### Mean nearest-neighbour distance, density of states near the Fermi level, formation energy and band gap of crystals that contain barium

For this exercise we take 9 crystals that contain barium and tabulate their mean nearest-neighbour distance, density of states near the Fermi level, formation energy and band gap, values that were calculated with r2SCAN using VASP 6.6.1.

| crystal | structure | mean nearest-neighbour distance (Å) | DOS within 0.2 eV of the Fermi level (states/eV per atom) | formation energy (eV/atom) | band gap (eV) |
|---|---|---|---|---|---|
| Ba2TiVO6 | P4/mmm | 2.1415 | 0.19 | -3.221 | 0.000 |
| Ba2TaSnO6 | P4/mmm | 2.2035 | 0.06 | -2.832 | 0.000 |
| BaSrCo2O6 | P4/mmm | 2.0846 | 0.61 | -1.931 | 0.000 |
| BaRh2Sb2 | I4/mmm | 2.7969 | 0.81 | -0.778 | 0.000 |
| BaN2 | C2/c | 1.6984 | 0.48 | -0.706 | 0.000 |
| BaAlGe | P-6m2 | 2.8796 | 0.48 | -0.574 | 0.000 |
| BaPd5 | P6/mmm | 2.7895 | 0.90 | -0.373 | 0.000 |
| BaIn2AgIr | I4mm | 2.8675 | 0.57 | -0.306 | 0.000 |
| BaMg2Pb | P4/mmm | 3.3394 | 0.62 | -0.105 | 0.000 |

Broadly speaking, the crystals with a higher formation energy are also those with a larger mean nearest-neighbour distance, though the link is a tendency rather than a rule. One exception is BaN2 compared with Ba2TaSnO6. Its formation energy of -0.706 eV/atom exceeds the -2.832 eV/atom of Ba2TaSnO6, while its mean nearest-neighbour distance of 1.6984 Å is smaller than the 2.2035 Å of Ba2TaSnO6. Of all the crystals in the table, BaMg2Pb has the largest mean nearest-neighbour distance, 3.3394 Å, and BaN2 the smallest, 1.6984 Å.